# Maximum gap near the Fermi level and maximum shift of a host atom for a set of point defects in crystals that contain arsenic

The maximum gap near the Fermi level and maximum shift of a host atom of 8 point defects in crystals that contain arsenic were computed with GPAW, using PBEsol, and are shown in the following table.

```
crystal      crystal structure                                                                        defect  max. gap near the Fermi level (eV)  max. shift of a host atom (Å)
Al2AsP                     R3m  As-on-P antisite, +1.2% biaxial strain in the (0001) plane, cell of 52 atoms                                1.31                           0.07
AlGaSbAs                  P3m1                                           As-on-Sb antisite, cell of 36 atoms                                0.36                           0.15
Al8BiAs7                  Pmm2                                    Al vacancy (site 3 of 6), cell of 31 atoms                                0.46                           0.29
AlGa4As5                  Imm2                                             Cu interstitial, cell of 31 atoms                                0.52                           0.13
Al2In4SbAs5                 Cm                                    As vacancy (site 4 of 5), cell of 35 atoms                                0.33                           0.49
Ga3AlAs4                  P3m1                             Al-on-Ga antisite (site 1 of 3), cell of 32 atoms                                0.67                           0.01
AlGa6SbAs6                  Cm                                    Ga vacancy (site 2 of 6), cell of 27 atoms                                0.34                           0.33
AlAs               zinc blende                                             Al interstitial, cell of 55 atoms                                0.53                           0.13
```

In most cases, the crystals with a larger maximum shift of a host atom are those with a smaller maximum gap near the Fermi level. Compare the As-on-P antisite in Al2AsP with the Al-on-Ga antisite in Ga3AlAs4. The maximum shift of a host atom of the As-on-P antisite in Al2AsP is larger (0.07 Å against 0.01 Å), while its maximum gap near the Fermi level is larger (1.31 eV against 0.67 eV), contrary to the tendency. If we separate the 3 crystals that contain antimony from the rest, their mean maximum gap near the Fermi level is 0.34 eV, against 0.70 eV for the rest.